# Table of maximum atomic spin moment and density of states near the Fermi level for crystals that contain indium

Calculations with PBE in CP2K 2026.2 gave the maximum atomic spin moment and density of states near the Fermi level of 7 crystals that contain indium. These values are collected in the table. The structures used here come from an earlier relaxation with PBEsol. The mean atomic mass comes from the formula alone. No calculation is needed for it.

```
crystal,max. spin moment of an atom (μB),DOS within 0.2 eV of the Fermi level (states/eV per atom),mean atomic mass (u)
In2FeCu4W (R-3m),0.0,1.4,90.44
InFeMo (I4mm),1.8,0.7,88.87
In2CoNi (P4/mmm),0.8,0.5,86.82
CrInCuRu (P4mm),0.0,1.4,82.86
InCo3BiS2 (R-3m),0.3,0.4,80.67
CrIn2FeCu4 (R-3m),0.0,1.8,73.96
InFeO3 (cubic perovskite),2.7,0.4,43.73
```

3 crystals in the table contain copper. Their mean density of states near the Fermi level is 1.5 states/eV per atom. The others average 0.5 states/eV per atom. Where the maximum atomic spin moment is larger, the density of states near the Fermi level is mostly lower. Check InFeMo and InCo3BiS2 for yourself. InFeMo has the larger maximum atomic spin moment (1.8 μB, against 0.3 μB for InCo3BiS2), yet its density of states near the Fermi level (0.7 states/eV per atom) is higher than that of InCo3BiS2 (0.4 states/eV per atom).